## Films with (10-10) faces: density of states near the Fermi level and work function

Here you will find calculated values of the density of states near the Fermi level and work function for 14 films with (10-10) faces. The calculations were done with LDA in VASP. The geometries were not relaxed with the method used for the values here, but with PBEsol.

\begin{tabular}{lrrrr}
\hline
crystal & crystal structure & film & DOS within 0.2 eV of the Fermi level (states/eV per atom) & work function (eV) \\
\hline
LuAl3(10-10) & P6\_3/mmc & 10.5 Å & 0.4 & 3.74 \\
Nb2C(10-10) & CdI2 type & 8.1 Å & 0.9 & 3.58 \\
Ta2NbN3(10-10) & – & 9 Å, N at the surface & 0.5 & 4.92 \\
VP(10-10) & – & 8 Å, P at the surface & 0.9 & 5.02 \\
HfTiN2(10-10) & P-3m1 & 10.5 Å & 0.4 & 4.31 \\
Zr2TiN3(10-10) & P-3m1 & 10.9 Å & 0.4 & 3.82 \\
CaNi2Si(10-10) & P6\_3/mmc & 10.3 Å & 0.6 & 3.87 \\
Ta2NbCN2(10-10) & – & 9 Å, C at the surface & 0.4 & 4.92 \\
Hf2S(10-10) & P6\_3/mmc & 11.6 Å & 0.7 & 4.11 \\
BaTl2(10-10) & P6\_3/mmc & 9.1 Å & 1.1 & 4.16 \\
PtTe2(10-10) & CdI2 type & 7.0 Å & 0.2 & 5.07 \\
Nb2CN(10-10) & P-3m1 & 10.4 Å & 0.4 & 3.82 \\
Ta3Mo9P4N8(10-10) & – & 7 Å, P at the surface & 0.7 & 5.20 \\
Pt2SnPb(10-10) & – & 7 Å, Pb at the surface & 0.5 & 4.21 \\
\hline
\end{tabular}

- The work function ranges from 3.58 eV for Nb2C(10-10) to 5.20 eV for Ta3Mo9P4N8(10-10).
- Comparing the density of states near the Fermi level with the work function across the table, no clear pattern appears.
- Averaged over the 3 crystals that contain tantalum, the work function is 5.01 eV. For the remaining crystals the mean is 4.16 eV.